Here are 14 crystals of space group Fm-3m that contain oxygen together with their density, lattice parameter a and static permittivity. These values are calculated, not measured: the method is PBEsol, and the program is VASP 6.6.1.

\begin{tabular}{lrrr}
\hline
crystal & density (g/cm³) & a (Å) & static relative permittivity \\
\hline
TiSiPb2O6 & 8.8 & 7.6152 & 130 \\
Ba2VGaO6 & 6.7 & 7.8833 & 99 \\
Sr2ZnWO6 & 6.9 & 7.9373 & 52 \\
Ba2LaSbO6 & 6.5 & 8.6259 & 51 \\
Ba2YSbO6 & 6.5 & 8.3986 & 26 \\
Ba2NbAlO6 & 6.5 & 7.9337 & 26 \\
Sr2TaAlO6 & 6.8 & 7.7780 & 25 \\
Ba2LiReO6 & 7.0 & 8.1012 & 24 \\
Ca2MgSO6 & 3.9 & 7.3274 & 20 \\
KBa2BrO6 & 5.5 & 8.3970 & 17 \\
Ca6TiO8 & 3.4 & 9.3796 & 16 \\
Sr6HfO8 & 5.4 & 10.0777 & 14 \\
Ca6GeO8 & 3.6 & 9.3770 & 13 \\
Ca6SnO8 & 3.8 & 9.4947 & 12 \\
\hline
\end{tabular}

Reading down the density column, TiSiPb2O6 has the highest value at 8.8 g/cm³, and Ca6TiO8 has the lowest at 3.4 g/cm³. Comparing the columns, crystals with a higher static permittivity mostly have a higher density as well. Compare Ba2LaSbO6 and Ba2LiReO6. Ba2LaSbO6 has the higher static permittivity, 51 against 24. But its density, 6.5 g/cm³, is lower than the 7.0 g/cm³ of Ba2LiReO6. The mean density is 3.7 g/cm³ for the 4 crystals that contain calcium and 6.7 g/cm³ for those that do not.